The substitution energy, distance to the site's neighbours and change in volume per atom of tellurium-doped crystals

In the table, 16 tellurium-doped crystals appear with their substitution energy, distance to the site's neighbours and change in volume per atom. Each value was calculated with PBE+D3(BJ) in VASP.

| crystal | crystal structure | defect | substitution energy (eV) | mean distance to neighbours (Å) | change in volume (%) |
|---|---|---|---|---|---|
| MgCdI2Br2 | Pmm2 | Te-doped, cell of 24 atoms | 1.93 | 2.76 | -0.6 |
| CdHgI4 | P-4m2 | Te-doped, cell of 24 atoms | 1.90 | 2.78 | -1.1 |
| CdHgBr4 | P-4m2 | Te-doped, +0.75% biaxial strain in the (001) plane, cell of 24 atoms | 1.65 | 2.71 | 0.3 |
| TaW2MoS8 | P-6m2 | Te-doped, cell of 36 atoms | 1.65 | 2.78 | 2.1 |
| Hf3SeS5 | P3m1 | Te-doped, cell of 36 atoms | 1.49 | 2.86 | 2.1 |
| ZrHfSe2S2 | P-3m1 | Te-doped, cell of 24 atoms | 1.36 | 2.87 | 2.8 |
| CuIBr | P-4m2 | Te-doped, cell of 24 atoms | 1.07 | 2.52 | -0.8 |
| VS2 | CdI2 type | Te-doped, cell of 27 atoms | 1.02 | 2.67 | 3.1 |
| Sn4SeS7 | Cm | Te-doped, cell of 24 atoms | 0.89 | 2.86 | 2.9 |
| TaMoSe2S2 | P-6m2 | Te-doped, cell of 24 atoms | 0.65 | 2.70 | 1.4 |
| NbMo3Se8 | Pmm2 | Te-doped, cell of 24 atoms | 0.61 | 2.70 | 1.3 |
| HfSn4Se3S7 | Cm | Te-doped, cell of 30 atoms | 0.56 | 2.88 | 1.4 |
| InAgI4 | P-3m1 | Te-doped, cell of 36 atoms | 0.42 | 2.93 | -0.6 |
| Sb2AsS2 | C2/m | Te-doped, cell of 30 atoms | 0.17 | 2.83 | 0.8 |
| PtSe2 | CdI2 type | Te-doped, cell of 27 atoms | 0.10 | 2.63 | 1.5 |
| Se | P3_221 | Te-doped, cell of 27 atoms | 0.03 | 2.63 | 1.3 |

The change in volume per atom did not follow the distance to the site's neighbours in any clear way here. The distance to the site's neighbours was largest for Te-doped InAgI4 and smallest for Te-doped CuIBr, with values of 2.93 Å and 2.52 Å.

All defects were taken as neutral. Their energies referred to atoms exchanged with the pure elements.